**Calculated mean nearest-neighbour distance and maximum zone-centre phonon frequency without LO shift: crystals of space group P6_3mc**

In VASP 6.6.1, we ran PBE calculations on 9 crystals of space group P6_3mc. The table holds the resulting mean nearest-neighbour distance and maximum zone-centre phonon frequency without LO shift.

```
crystal	mean nearest-neighbour distance (Å)	max. phonon at Γ, no LO shift (cm⁻¹)
ZnSe	2.485	226.48
MgCdSe2	2.620	302.06
SnC	2.201	625.72
TaC	2.083	644.93
TiC	2.046	676.76
SiPbC2	1.982	872.77
HfGeO4	1.782	995.21
CdHSCl	2.040	2596.55
CdHOF	1.652	3716.68
```

- As a tendency, a crystal with a larger mean nearest-neighbour distance has a lower maximum zone-centre phonon frequency without LO shift.
- One exception is MgCdSe2, whose mean nearest-neighbour distance of 2.620 Å is larger than the 2.485 Å of ZnSe, whilst its maximum zone-centre phonon frequency without LO shift, 302.06 cm⁻¹, is higher than 226.48 cm⁻¹.
- With 2.620 Å, the mean nearest-neighbour distance of MgCdSe2 is the largest in this table. The mean nearest-neighbour distance of CdHOF, 1.652 Å, is the smallest.